Calculated lattice parameter a and density of crystals of space group R3m that contain sulfur

For 6 crystals of space group R3m that contain sulfur, the lattice parameter a and density given below were calculated with PBEsol using the unnamed code.

| crystal | a (Å) | density (g/cm³) |
|---|---|---|
| HgS | 4.1574 | 7.61 |
| CdHgS2 | 4.1407 | 6.26 |
| CdS | 4.1229 | 4.86 |
| MgZnS2 | 3.8818 | 3.07 |
| ZnS | 3.7832 | 4.21 |
| CuCSN | 3.7574 | 3.04 |

- Among the crystals listed, HgS has the largest lattice parameter a, at 4.1574 Å, and CuCSN the smallest lattice parameter a, at 3.7574 Å.
- Crystals with a higher density generally have a larger lattice parameter a as well.
- One departure from the trend concerns ZnS and MgZnS2. The density is 4.21 g/cm³ for ZnS and 3.07 g/cm³ for MgZnS2, while the lattice parameter a is 3.7832 Å and 3.8818 Å respectively, so the lattice parameter a of ZnS is smaller.
- Replacing one element by the heavier members of its group raises the lattice parameter a at every step: ZnS 3.7832 Å, CdS 4.1229 Å, HgS 4.1574 Å.